# Table of mean nearest-neighbour distance and density for crystals of two elements

I ran PET-MAD-S 1.6 calculations in UPET 0.3.1 for 7 crystals of two elements and collected their mean nearest-neighbour distance and density in the table below. Mean atomic mass is fixed by the formula, so it is not a result of these calculations.

| crystal | structure | mean atomic mass (u) | mean nearest-neighbour distance (Å) | density (g/cm³) |
|---|---|---|---|---|
| MgAl | P4/mmm | 25.64 | 2.96 | 2.27 |
| KCl | rock salt | 37.27 | 3.14 | 1.99 |
| LaMg4 | Fmmm | 47.23 | 2.98 | 2.92 |
| PdSb | NiAs type | 114.09 | 2.77 | 9.11 |
| RhSb3 | Im-3 | 117.05 | 2.63 | 7.73 |
| W2N | I4_1/amd | 127.23 | 2.14 | 17.51 |
| Au2Sb | cubic Laves | 171.90 | 2.97 | 13.71 |

Mean nearest-neighbour distance and density broadly move in opposite directions. Most crystals with a larger mean nearest-neighbour distance have a lower density. I find that Au2Sb and RhSb3 break the tendency. Au2Sb has the larger mean nearest-neighbour distance (2.97 Å to 2.63 Å), while its density, 13.71 g/cm³, is higher than that of RhSb3, 7.73 g/cm³.